For 9 point defects in crystals that contain aluminium I calculated the maximum gap near the Fermi level and maximum atomic spin moment with TPSS, using VASP 6.6.1. The results are in the table. Structure relaxation was done earlier, with PBEsol.

```
crystal     crystal structure                                     defect  max. gap near the Fermi level (eV)  max. spin moment of an atom (μB)
Al2O3                    R-3c               Al vacancy, cell of 39 atoms                                5.76                             0.382
Al3InO6                    R3                 Pb-doped, cell of 40 atoms                                1.81                             0.243
Sc2AlInO6                  R3                 Ti-doped, cell of 40 atoms                                3.69                             0.830
YAlGaInO6                  R3                 Sn-doped, cell of 40 atoms                                2.09                             0.328
Sc2Al3InN6               P31m                 Ge-doped, cell of 36 atoms                                1.11                             0.276
AlN                 rock salt                 Sn-doped, cell of 54 atoms                                3.72                             0.328
InAlN2                  I-42d                 Hg-doped, cell of 40 atoms                                0.58                             0.118
AlH3                     Pnnm  H vacancy (site 2 of 4), cell of 47 atoms                                2.00                             0.072
AlBN2                  Pmc2_1                                     25% Hg                                2.35                             0.238
```

I get the largest maximum gap near the Fermi level for the Al vacancy in Al2O3, at 5.76 eV, and the smallest maximum gap near the Fermi level for Hg-doped InAlN2, at 0.58 eV. As a rule in this table, a larger maximum gap near the Fermi level goes together with a larger maximum atomic spin moment. An exception is the H vacancy in AlH3: its maximum gap near the Fermi level is larger than that of Ge-doped Sc2Al3InN6 (2.00 eV against 1.11 eV), yet its maximum atomic spin moment is smaller (0.072 μB against 0.276 μB). The maximum gap near the Fermi level is almost equal for Ti-doped Sc2AlInO6 and Sn-doped AlN, 3.69 eV against 3.72 eV, yet the maximum atomic spin moment differs clearly, 0.830 μB against 0.328 μB.